The table below lists 14 point defects in crystals that contain nitrogen with their defect formation energy, outward shift of the neighbours and maximum shift of a host atom, all calculated with PET-OMat-S+D3(BJ) in UPET.

```
crystal    crystal structure                                                                defect  defect formation energy (eV)  mean outward shift of neighbours (Å)  max. shift of a host atom (Å)
Mg2SiSnN4                I-4                                          Si vacancy, cell of 31 atoms                         11.97                                 0.303                           0.31
GaInN2                  P3m1  Ga vacancy, −1% biaxial strain in the (0001) plane, cell of 35 atoms                          7.06                                 0.295                           0.36
Ti2BrN2Cl                R3m                                    N-on-Cl antisite, cell of 24 atoms                          4.86                                -0.017                           0.15
YSc4N5                  C2/m                    N vacancy (next to 4 Sc and 2 Y), cell of 29 atoms                          3.70                                 0.079                           0.12
ZnSiN2                  P3m1                                          Zn vacancy, cell of 35 atoms                          3.55                                 0.001                           0.10
Al5InN6                   Cm                             N vacancy (site 6 of 6), cell of 35 atoms                          3.53                                -0.025                           0.32
ZrBrN                   Pmmn                                          Br vacancy, cell of 23 atoms                          3.27                                 0.093                           0.13
Ge3Sn3N8                  C2                             N vacancy (site 3 of 4), cell of 27 atoms                          1.72                                -0.074                           0.29
InN                 wurtzite                                           N vacancy, cell of 35 atoms                          1.16                                -0.070                           0.07
Al3GaB2N6                 Cm                      Ga-on-B antisite (site 1 of 2), cell of 36 atoms                          0.80                                 0.264                           0.28
YSc2InN4                 R3m                      Y-on-Sc antisite (site 1 of 2), cell of 32 atoms                          0.47                                 0.063                           0.07
AlGa5N6                   Cm                     Al-on-Ga antisite (site 3 of 5), cell of 24 atoms                         -1.83                                -0.050                           0.05
SiGeSnN4              P2_1/m                                   Si-on-Ge antisite, cell of 28 atoms                         -2.34                                -0.089                           0.10
Al3InN4                P-43m                                   Al-on-In antisite, cell of 32 atoms                         -3.26                                -0.196                           0.20
```

There is a tendency for a larger outward shift of the neighbours to come with a higher defect formation energy, with some exceptions. One exception is the Ga-on-B antisite in Al3GaB2N6 compared with the N-on-Cl antisite in Ti2BrN2Cl: the Ga-on-B antisite in Al3GaB2N6 has the larger outward shift of the neighbours of the two (0.264 Å against -0.017 Å), yet its defect formation energy is lower (0.80 eV against 4.86 eV). The outward shift of the neighbours is largest for the Si vacancy in Mg2SiSnN4 (0.303 Å) and smallest for the Al-on-In antisite in Al3InN4 (-0.196 Å). The 3 crystals that contain gallium have a mean outward shift of the neighbours of 0.170 Å, compared with 0.006 Å for the others. These are neutral defects, and the energies refer to exchange of atoms with the pure elements.